**Crystals of two elements: calculated bulk modulus, elastic constant C11 and mean nearest-neighbour distance**

For 14 crystals of two elements, the bulk modulus, elastic constant C11 and mean nearest-neighbour distance were calculated with r2SCAN. The program used was VASP 6.6.1. The table below shows the results.

```json
[
  {"crystal": "NbW2", "structure": "cubic Laves", "bulk modulus (GPa)": 258, "C11 (GPa)": 340.9, "mean nearest-neighbour distance (Å)": 2.80},
  {"crystal": "LaGa3", "structure": "Cu3Au type", "bulk modulus (GPa)": 62, "C11 (GPa)": 110.5, "mean nearest-neighbour distance (Å)": 3.15},
  {"crystal": "IrO2", "structure": "Pa-3", "bulk modulus (GPa)": 326, "C11 (GPa)": 498.0, "mean nearest-neighbour distance (Å)": 2.01},
  {"crystal": "LuRu", "structure": "CsCl type", "bulk modulus (GPa)": 137, "C11 (GPa)": 237.9, "mean nearest-neighbour distance (Å)": 2.88},
  {"crystal": "VCr", "structure": "CsCl type", "bulk modulus (GPa)": 240, "C11 (GPa)": 390.1, "mean nearest-neighbour distance (Å)": 2.51},
  {"crystal": "CdAu", "structure": "WC type", "bulk modulus (GPa)": 85, "C11 (GPa)": 86.0, "mean nearest-neighbour distance (Å)": 2.90},
  {"crystal": "AlAs", "structure": "Pa-3", "bulk modulus (GPa)": 74, "C11 (GPa)": 137.5, "mean nearest-neighbour distance (Å)": 2.41},
  {"crystal": "HgS", "structure": "rock salt", "bulk modulus (GPa)": 77, "C11 (GPa)": 87.5, "mean nearest-neighbour distance (Å)": 2.76},
  {"crystal": "WN", "structure": "WC type", "bulk modulus (GPa)": 416, "C11 (GPa)": 697.4, "mean nearest-neighbour distance (Å)": 2.19},
  {"crystal": "YAl", "structure": "CsCl type", "bulk modulus (GPa)": 66, "C11 (GPa)": 87.2, "mean nearest-neighbour distance (Å)": 3.12},
  {"crystal": "CrSi2", "structure": "P6_222", "bulk modulus (GPa)": 220, "C11 (GPa)": 455.2, "mean nearest-neighbour distance (Å)": 2.45},
  {"crystal": "ZrPt3", "structure": "Cu3Au type", "bulk modulus (GPa)": 243, "C11 (GPa)": 366.9, "mean nearest-neighbour distance (Å)": 2.85},
  {"crystal": "TaCd3", "structure": "Cu3Au type", "bulk modulus (GPa)": 113, "C11 (GPa)": 162.5, "mean nearest-neighbour distance (Å)": 3.01},
  {"crystal": "SiGe7", "structure": "P-43m", "bulk modulus (GPa)": 76, "C11 (GPa)": 133.5, "mean nearest-neighbour distance (Å)": 2.43}
]
```

WN has the highest elastic constant C11, 697.4 GPa. CdAu has the lowest, 86.0 GPa. The bulk modulus and the elastic constant C11 tend to rise together: a higher bulk modulus usually goes with a higher elastic constant C11. Compare NbW2 and CrSi2. NbW2 has the higher bulk modulus, 258 GPa against 220 GPa. Its elastic constant C11, however, is lower: 340.9 GPa against 455.2 GPa. A further exception is CdAu compared with LaGa3. The bulk modulus of CdAu is higher (85 GPa versus 62 GPa), while its elastic constant C11 is lower (86.0 GPa versus 110.5 GPa).